Crystals that contain indium: elastic constant C12, maximum zone-centre phonon frequency without LO shift and formation energy

Calculated elastic constant C12, maximum zone-centre phonon frequency without LO shift and formation energy are tabulated for 10 crystals that contain indium. Calculations were done with MACE-MPA-0+D3(BJ) in MACE 0.3.16.

| crystal | structure | C12 (GPa) | max. phonon at Γ, no LO shift (cm⁻¹) | formation energy (eV/atom) |
|---|---|---|---|---|
| LaIn2AsO6 | P-3m1 | 114.31 | 570.8 | −1.946 |
| GaIn3Se3S | P3m1 | 28.18 | 281.3 | −0.535 |
| ScAl2InO6 | R3 | 159.81 | 692.8 | −2.977 |
| In4Te2SeS | P3m1 | 18.53 | 239.4 | −0.381 |
| RbInH4 | I-4m2 | 16.49 | 1645.0 | −0.102 |
| Y2Sc2InN5 | I4mm | 85.36 | 626.7 | −1.501 |
| Ga2In2TeSe3 | P3m1 | 24.33 | 268.5 | −0.457 |
| Al3InO6 | R-3 | 118.48 | 680.0 | −2.822 |
| AlGaIn2S6 | P-6m2 | 90.61 | 432.6 | −0.756 |
| GaIn3Sb2As2 | P-4m2 | 24.95 | 215.1 | −0.120 |

The highest elastic constant C12 is found for ScAl2InO6 (159.81 GPa), the lowest for RbInH4 (16.49 GPa). A tendency is seen: as the elastic constant C12 rises, the formation energy mostly falls. Against this trend, the formation energy of AlGaIn2S6 (−0.756 eV/atom) is higher than that of Y2Sc2InN5 (−1.501 eV/atom), even though the elastic constant C12 of AlGaIn2S6 (90.61 GPa) is higher than that of Y2Sc2InN5 (85.36 GPa). The 3 crystals that contain oxygen have a mean elastic constant C12 of 130.87 GPa, the others a mean of 41.21 GPa.